Substitution energy, change in volume per atom and density of states near the Fermi level for a set of point defects in crystals that contain niobium

This table holds calculated values for 6 point defects in crystals that contain niobium. It gives their substitution energy, change in volume per atom and density of states near the Fermi level. HSE06 in the unnamed plane-wave code was used.

```
crystal	crystal structure	defect	substitution energy (eV)	change in volume (%)	DOS within 0.4 eV of the Fermi level (states/eV per atom)
Ta2Nb4C3	Cm	W-doped, cell of 27 atoms	0.808	-0.84	0.25
NbN	WC type	Mo-doped, cell of 36 atoms	1.594	-0.52	0.06
TaNb3Al12	P2/m	Ni-doped, cell of 32 atoms	0.827	-0.21	0.22
Nb	bcc	Pt-doped, cell of 32 atoms	-2.043	-0.85	1.06
Nb2C	CdI2 type	O-doped, cell of 27 atoms	-1.642	-0.22	0.31
Nb3Te	Pm-3n	I-doped, cell of 32 atoms	2.378	0.14	0.43
```

Crystals with a higher substitution energy mostly have a larger change in volume per atom. W-doped Ta2Nb4C3 is an exception. Its substitution energy is higher than that of O-doped Nb2C (0.808 eV against -1.642 eV). But its change in volume per atom is smaller: -0.84 % against -0.22 %. The largest value of the change in volume per atom is 0.14 %, for I-doped Nb3Te. The smallest is -0.85 %, for Pt-doped Nb.

We treat neutral defects only. The energies assume exchange of atoms with the pure elements.